In this example we look at 18 films with (010) faces. For each of them the table gives the minimum direct gap and ionisation energy, all calculated with PBEsol using GPAW.

| crystal | crystal structure | film | minimum direct gap (eV) | ionisation energy (eV) |
|---|---|---|---|---|
| AgIrTe4(010) | P2_1/c | 6.6 Å | 0.3 | 4.687 |
| RbYCdAs2(010) | Cmc2_1 | 22.5 Å | 0.4 | 3.495 |
| Y2Sc3N5(010) | Immm | 4.7 Å | 0.4 | 3.107 |
| SnPb2TeSe2(010) | Immm | 13.1 Å | 0.4 | 4.060 |
| AlIn2Sb2P(010) | Imm2 | 4.4 Å | 0.6 | 4.593 |
| AgBi2S3Cl(010) | P2_1/m | 7.9 Å | 0.9 | 5.223 |
| NaLiAl2Se4(010) | C222_1 | 9.6 Å | 1.2 | 4.605 |
| ZnCdSe2(010) | Pmc2_1 | 14.4 Å | 1.3 | 5.583 |
| Ga5SbAs4(010) | Cm | 4.1 Å | 1.6 | 5.157 |
| Cd3HgTe4(010) | Cm | 6.9 Å | 1.6 | 5.399 |
| AlInAsP(010) | Cc | 4.1 Å | 2.0 | 5.567 |
| Ga5AsP4(010) | Cm | 3.9 Å | 2.0 | 5.452 |
| Mg2SeS(010) | Pmmn | 16.0 Å | 2.2 | 5.018 |
| Bi2O3(010) | P2_1/c | 12.1 Å | 2.3 | 5.073 |
| TlBiCl4(010) | Cmmm | 5.1 Å | 2.4 | 6.556 |
| RbInBr4(010) | P2_1/c | 10.8 Å | 2.5 | 6.492 |
| Sr2Ca2H7Br(010) | – | 14 Å, Br at the surface | 3.3 | 5.779 |
| RbK5Cl6(010) | C2/m | 13.4 Å | 4.4 | 5.848 |

If we sort the table by ionisation energy, TlBiCl4(010) comes out on top with 6.556 eV, and Y2Sc3N5(010) sits at the bottom with 3.107 eV. There is a clear trend between the minimum direct gap and the ionisation energy. On the whole, the crystals with a larger minimum direct gap also show a higher ionisation energy. An exception can be found in Bi2O3(010) and ZnCdSe2(010). With 2.3 eV, Bi2O3(010) has a larger minimum direct gap than ZnCdSe2(010) with 1.3 eV, yet its ionisation energy (5.073 eV) is lower than the ionisation energy of ZnCdSe2(010) (5.583 eV). Among the crystals listed, 3 contain chlorine. Their ionisation energy averages 5.876 eV, compared with 4.938 eV for the others.